For 11 crystals that contain nickel, the formation energy, density and volume per atom were calculated with AM05 using VASP, and the results are given below. The mean atomic mass requires no calculation beyond the formula itself.

\begin{tabular}{lrrrrr}
\hline
crystal & structure & formation energy (eV/atom) & density (g/cm³) & mean atomic mass (u) & volume per atom (Å³) \\
\hline
HfNiSi & half-Heusler & -0.852 & 9.446 & 88.42 & 15.544 \\
AlNi & CsCl type & -0.683 & 6.067 & 42.84 & 11.724 \\
TiNi3 & Cu3Au type & -0.490 & 8.291 & 55.99 & 11.213 \\
TiNiGe2 & Pmn2\_1 & -0.407 & 7.337 & 62.95 & 14.248 \\
NiPdGe & P-62m & -0.401 & 9.977 & 79.25 & 13.190 \\
AlNiRuMo & P4mm & -0.300 & 9.020 & 70.67 & 13.010 \\
ZnNiPd2 & P4/mmm & -0.276 & 10.728 & 84.23 & 13.038 \\
V12FeCoNi2 & Fm-3 & -0.192 & 7.201 & 52.72 & 12.156 \\
LiNi3Cu3Ge & Amm2 & -0.106 & 8.290 & 55.79 & 11.174 \\
NiMoSi & half-Heusler & -0.005 & 7.188 & 60.91 & 14.072 \\
Mn2ZnNi & P4/mmm & 0.090 & 7.916 & 58.49 & 12.269 \\
\hline
\end{tabular}

The volume per atom ranges from 11.174 Å³ for LiNi3Cu3Ge to 15.544 Å³ for HfNiSi. In this table, mean atomic mass and volume per atom tend to rise together. Against this tendency, ZnNiPd2 combines a higher mean atomic mass than TiNiGe2 (84.23 u against 62.95 u) with a volume per atom that is smaller (13.038 Å³ against 14.248 Å³).